I ran SevenNet-0 calculations in SevenNet on 15 crystals of the Cu3Au type to get their lattice parameter a and shear modulus. The table gives the results.

\begin{tabular}{lrr}
\hline
crystal & a (Å) & shear modulus (GPa) \\
\hline
Ni3Rh & 3.61 & 78.2 \\
NiPt3 & 3.88 & 65.7 \\
Ni3Cu & 3.53 & 63.0 \\
FePt3 & 3.88 & 56.2 \\
Ni3Sn & 3.73 & 53.2 \\
YPt3 & 4.13 & 44.7 \\
MnPt3 & 3.93 & 42.6 \\
ScPt3 & 4.01 & 42.0 \\
NiCu3 & 3.59 & 41.7 \\
ScPd3 & 4.01 & 40.0 \\
NbZn3 & 3.95 & 33.4 \\
TiAg3 & 4.13 & 21.3 \\
YIn3 & 4.66 & 11.6 \\
ScIn3 & 4.54 & 7.4 \\
CrAu3 & 4.12 & 3.8 \\
\hline
\end{tabular}

Ni3Rh has the highest shear modulus in the table, 78.2 GPa, and CrAu3 the lowest, 3.8 GPa. Crystals with a higher shear modulus mostly have a smaller lattice parameter a, though not without exceptions. Compare YPt3 with NbZn3: the first has the higher shear modulus (44.7 GPa against 33.4 GPa) and still the larger lattice parameter a (4.13 Å against 3.95 Å). The 5 crystals that contain nickel have a mean shear modulus of 60.4 GPa, the others one of 30.3 GPa.